Calculated bulk modulus, density and shear modulus of crystals of space group Pm

Calculations with PET-OMAD-S in UPET 0.3.1 provided the bulk modulus, density and shear modulus of 8 crystals of space group Pm, which are summarized in the table below.

\begin{tabular}{lrrr}
\hline
crystal & bulk modulus (GPa) & density (g/cm³) & shear modulus (GPa) \\
\hline
Be3CdTe2Se2 & 59.5 & 5.176 & 29.2 \\
GaIn3As2P2 & 60.6 & 5.128 & 29.1 \\
Si7Pb & 73.8 & 3.816 & 41.6 \\
Cd3Pd3Bi2 & 83.7 & 11.106 & 19.4 \\
ZrHfTi2Si4 & 142.9 & 6.266 & 92.1 \\
HfPt3Si4 & 165.0 & 11.577 & 46.7 \\
Pd3Pt5Si8 & 174.9 & 10.689 & 63.5 \\
Ti4Ta2NbMoC8 & 263.6 & 8.423 & 158.9 \\
\hline
\end{tabular}

There is a general tendency for the shear modulus to be higher in crystals whose bulk modulus is higher. Against this trend, Cd3Pd3Bi2 has a higher bulk modulus than Be3CdTe2Se2 (83.7 GPa versus 59.5 GPa), and still the shear modulus of Cd3Pd3Bi2 is lower: 19.4 GPa against 29.2 GPa. Of all entries, Cd3Pd3Bi2 shows the lowest shear modulus, 19.4 GPa, and Ti4Ta2NbMoC8 the highest, 158.9 GPa.